**Defect formation energy and gap between filled and empty levels for a set of oxygen vacancies in crystals that contain oxygen**

The table below lists the defect formation energy and gap between filled and empty levels of 9 oxygen vacancies in crystals that contain oxygen, all calculated at the PBEsol level with Quantum ESPRESSO.

```
crystal    crystal structure                                               defect  defect formation energy (eV)  gap between filled and empty levels (eV)
Mg2ZnO3                   Cc            O vacancy (site 2 of 3), cell of 35 atoms                          5.39                                      1.86
ScInCu2O4              P-3m1            O vacancy (site 2 of 2), cell of 31 atoms                          3.99                                      1.41
MgZnAl4O8              F-43m  O vacancy (next to 3 Al and 1 Zn), cell of 27 atoms                          5.81                                      2.59
Zr2HfTiO8               Immm  O vacancy (next to 1 Hf and 2 Zr), cell of 35 atoms                          6.79                                      0.05
MnP2O6                 P-31m                          O vacancy, cell of 26 atoms                          5.22                                      1.67
GaCuO2              P6_3/mmc                          O vacancy, cell of 31 atoms                          4.63                                      1.31
Sc4SnO8                 C2/m  O vacancy (next to 1 Sc and 2 Sn), cell of 25 atoms                          4.60                                      1.68
Ba3NbAlO7               I4mm            O vacancy (site 5 of 5), cell of 23 atoms                          5.40                                      0.00
MgZn3O4                 Amm2  O vacancy (next to 1 Mg and 3 Zn), cell of 31 atoms                          4.25                                      1.46
```

The extremes of gap between filled and empty levels are found in the O vacancy in MgZnAl4O8 (2.59 eV) and the O vacancy in Ba3NbAlO7 (0.00 eV). One looks in vain here for a systematic link between the defect formation energy and the gap between filled and empty levels. The 3 crystals that contain zinc have a mean gap between filled and empty levels of 1.97 eV, the remainder one of 1.02 eV. With defect formation energies of 5.39 eV and 5.40 eV, the O vacancy in Mg2ZnO3 and the O vacancy in Ba3NbAlO7 are hardly distinguishable in this respect, yet the gap between filled and empty levels is 1.86 eV for the one and 0.00 eV for the other. Only neutral defects are considered here, and their energies assume that atoms are exchanged with the pure elements.